### Volume per atom and density calculated for crystals of space group I422 that contain copper

Here we turn to 8 crystals of space group I422 that contain copper, whose volume per atom and density were calculated with SevenNet-0. All calculations were made in SevenNet, and the table below sets out the results.

\begin{tabular}{lrr}
\hline
crystal & volume per atom (Å³) & density (g/cm³) \\
\hline
Al4CuPt & 15.692 & 6.5 \\
Th4CdCu & 28.007 & 10.9 \\
In4CuAu & 21.949 & 9.1 \\
MnAl4Cu & 15.165 & 4.1 \\
ZnCdCu2F8 & 12.006 & 5.3 \\
Al4CuIr & 15.350 & 6.6 \\
In4CuAg & 21.987 & 7.9 \\
Al4CuRu & 15.466 & 4.9 \\
\hline
\end{tabular}

- The highest density in the table belongs to Th4CdCu (10.9 g/cm³), the lowest to MnAl4Cu (4.1 g/cm³).
- The volume per atom tends to follow the density. Crystals whose density is higher mostly show a larger volume per atom, though not in every case.
- In4CuAu is an exception: its density is higher than that of In4CuAg (9.1 g/cm³ against 7.9 g/cm³), yet its volume per atom is smaller, 21.949 Å³ against 21.987 Å³.
- Density follows directly from two quantities: the mean atomic mass and the volume per atom. Dividing the first, in u, by the second, in Å³, and multiplying by 1.6605 yields the density in g/cm³.
- If we separate the 4 crystals that contain aluminium from the rest, the mean density is 5.5 g/cm³ in the first group and 8.3 g/cm³ in the second.